Using VASP at the rev-vdW-DF2 level, the substitution energy, distance to the site's neighbours, density of states near the Fermi level and change in volume per atom were worked out for 9 bromine-doped crystals that contain sulfur, as the table shows.

```json
[
  {"crystal": "NbWSe2S2", "crystal structure": "P-6m2", "defect": "Br-doped, cell of 24 atoms", "substitution energy (eV)": 1.284, "mean distance to neighbours (Å)": 2.6406, "DOS within 0.4 eV of the Fermi level (states/eV per atom)": 0.468, "change in volume (%)": 0.18},
  {"crystal": "Ta2CuS4", "crystal structure": "P3m1", "defect": "Br-doped, cell of 28 atoms", "substitution energy (eV)": 1.082, "mean distance to neighbours (Å)": 2.3161, "DOS within 0.4 eV of the Fermi level (states/eV per atom)": 0.330, "change in volume (%)": 0.91},
  {"crystal": "NbW3Se6S2", "crystal structure": "P3m1", "defect": "Br-doped, cell of 36 atoms", "substitution energy (eV)": 0.825, "mean distance to neighbours (Å)": 2.6365, "DOS within 0.4 eV of the Fermi level (states/eV per atom)": 0.296, "change in volume (%)": -0.75},
  {"crystal": "TaMoSe3S", "crystal structure": "P3m1", "defect": "Br-doped, cell of 24 atoms", "substitution energy (eV)": 0.821, "mean distance to neighbours (Å)": 2.6307, "DOS within 0.4 eV of the Fermi level (states/eV per atom)": 0.487, "change in volume (%)": 0.30},
  {"crystal": "TaReMo2S8", "crystal structure": "Pmm2", "defect": "Br-doped, cell of 24 atoms", "substitution energy (eV)": 0.186, "mean distance to neighbours (Å)": 2.6158, "DOS within 0.4 eV of the Fermi level (states/eV per atom)": 0.313, "change in volume (%)": 1.97},
  {"crystal": "TaWS4", "crystal structure": "P-3m1", "defect": "Br-doped, cell of 36 atoms", "substitution energy (eV)": -0.024, "mean distance to neighbours (Å)": 2.6553, "DOS within 0.4 eV of the Fermi level (states/eV per atom)": 0.313, "change in volume (%)": 0.79},
  {"crystal": "NbVSe2S2", "crystal structure": "P3m1", "defect": "Br-doped, cell of 24 atoms", "substitution energy (eV)": -0.268, "mean distance to neighbours (Å)": 2.7325, "DOS within 0.4 eV of the Fermi level (states/eV per atom)": 0.647, "change in volume (%)": 1.37},
  {"crystal": "HfReSe2S2", "crystal structure": "P-6m2", "defect": "Br-doped, +2.4% biaxial strain in the (0001) plane, cell of 24 atoms", "substitution energy (eV)": -0.626, "mean distance to neighbours (Å)": 2.7713, "DOS within 0.4 eV of the Fermi level (states/eV per atom)": 0.465, "change in volume (%)": 0.51},
  {"crystal": "NbW3SeS7", "crystal structure": "P3m1", "defect": "Br-doped, cell of 48 atoms", "substitution energy (eV)": -0.827, "mean distance to neighbours (Å)": 2.6453, "DOS within 0.4 eV of the Fermi level (states/eV per atom)": 0.170, "change in volume (%)": 0.12}
]
```

Where the distance to the site's neighbours was larger, the substitution energy was usually lower. Not every pair followed this tendency. Br-doped NbWSe2S2 had the larger distance to the site's neighbours (2.6406 Å against 2.6158 Å for Br-doped TaReMo2S8), yet its substitution energy was higher: 1.284 eV against 0.186 eV. No crystal in the table exceeded the substitution energy of Br-doped NbWSe2S2, which came to 1.284 eV, and none fell below the -0.827 eV of Br-doped NbW3SeS7. Br-doped TaMoSe3S and Br-doped NbW3SeS7 matched closely in distance to the site's neighbours, with 2.6307 Å and 2.6453 Å, while their substitution energies of 0.821 eV and -0.827 eV were clearly apart.